## Crystals that contain tantalum and their longitudinal speed of sound, shear modulus and density

The table below lists the longitudinal speed of sound, shear modulus and density of 12 crystals that contain tantalum, all calculated at the PET-OMat-S level with UPET 0.3.1.

```
crystal	longitudinal speed of sound (km/s)	shear modulus (GPa)	density (g/cm³)
Ta3W4Mo (Pm)	4.673	92.8	16.61
TaSi2C3 (I-4m2)	6.787	75.5	6.45
Ta3Al3C5 (P6_3/mmc)	6.438	127.6	9.15
TaMn6Al3As3 (P-6m2)	5.800	92.5	7.44
TaNbAl6 (C2/m)	6.638	91.8	5.65
Ta3Ge5 (Pmmm)	4.489	62.7	11.00
TaGaSi (P3_212)	5.189	87.3	9.81
Ta6CN2 (C2/m)	5.062	103.0	15.21
TaNb (Cmmm)	4.068	22.4	12.43
BaSrTaAlO6 (F-43m)	6.503	97.6	6.96
TaWMoP3 (P3m1)	6.215	136.9	10.22
Ta5NbC3N3 (Imm2)	6.318	160.4	12.53
```

There is a general tendency for the longitudinal speed of sound to be lower in those crystals whose density is higher. The tendency does not hold for Ta5NbC3N3 and TaGaSi. Although the density of Ta5NbC3N3 is higher (12.53 g/cm³ as against 9.81 g/cm³), its longitudinal speed of sound of 6.318 km/s is higher than the 5.189 km/s of TaGaSi. A similar departure is seen for Ta3W4Mo relative to TaNb: with a density of 16.61 g/cm³ against 12.43 g/cm³, Ta3W4Mo has the higher value, and yet its longitudinal speed of sound is higher, 4.673 km/s compared with 4.068 km/s for TaNb. The longitudinal speed of sound ranges from 4.068 km/s for TaNb to 6.787 km/s for TaSi2C3. With densities of 12.43 g/cm³ and 12.53 g/cm³, TaNb and Ta5NbC3N3 are hardly distinguishable in this respect, yet the longitudinal speed of sound is 4.068 km/s for the one and 6.318 km/s for the other. The 4 crystals that contain aluminium have a mean longitudinal speed of sound of 6.345 km/s, the remainder one of 5.350 km/s.

Whether each of these crystals can be prepared is not something these calculations can establish, and a number of them exist only in theory.